Results for crystals that contain ruthenium: degree of spin polarisation near the Fermi level, maximum atomic spin moment and density of states near the Fermi level

I calculated the degree of spin polarisation near the Fermi level, maximum atomic spin moment and density of states near the Fermi level of 12 crystals that contain ruthenium with LDA, using VASP, and the values are collected below. I used structures that had been relaxed beforehand with r2SCAN.

```
crystal                    degree of spin polarisation (%)  max. spin moment of an atom (μB)  DOS within 0.2 eV of the Fermi level (states/eV per atom)
V2MnRuO6 (R3)                                           69                              3.71                                                       0.72
TiV2RuO6 (R3)                                           74                              1.65                                                       0.63
V2IrRuO6 (R3)                                          100                              1.45                                                       0.65
Sr2ZrRuO6 (I4/m)                                        68                              1.37                                                       0.32
Sr2RuSnO6 (I4/m)                                        92                              1.36                                                       0.48
Sr2HfRuO6 (I4/m)                                        68                              1.36                                                       0.33
ZrRuPb2O6 (Fm-3m)                                       32                              1.21                                                       0.43
SrRuO3 (Imma)                                            5                              0.95                                                       0.73
Ba2NbRuO6 (Fm-3m)                                       44                              0.69                                                       0.43
SrTiRu2O6 (P4/mmm)                                       6                              0.63                                                       0.90
SrRuO3 (cubic perovskite)                               12                              0.59                                                       0.87
Ba2NbRuO6 (P4/mmm)                                       5                              0.50                                                       0.41
```

V2MnRuO6 has the largest maximum atomic spin moment in the table (3.71 μB), and Ba2NbRuO6 (P4/mmm) has the smallest maximum atomic spin moment (0.50 μB). Most crystals with a larger maximum atomic spin moment also have a higher degree of spin polarisation near the Fermi level. One exception is SrRuO3 (Imma): its maximum atomic spin moment is larger than that of SrRuO3 (cubic perovskite) (0.95 μB against 0.59 μB), yet its degree of spin polarisation near the Fermi level is lower (5 % against 12 %). V2MnRuO6 likewise does not follow the tendency when compared with V2IrRuO6. Its maximum atomic spin moment is larger (3.71 μB versus 1.45 μB), but its degree of spin polarisation near the Fermi level is lower (69 % versus 100 %).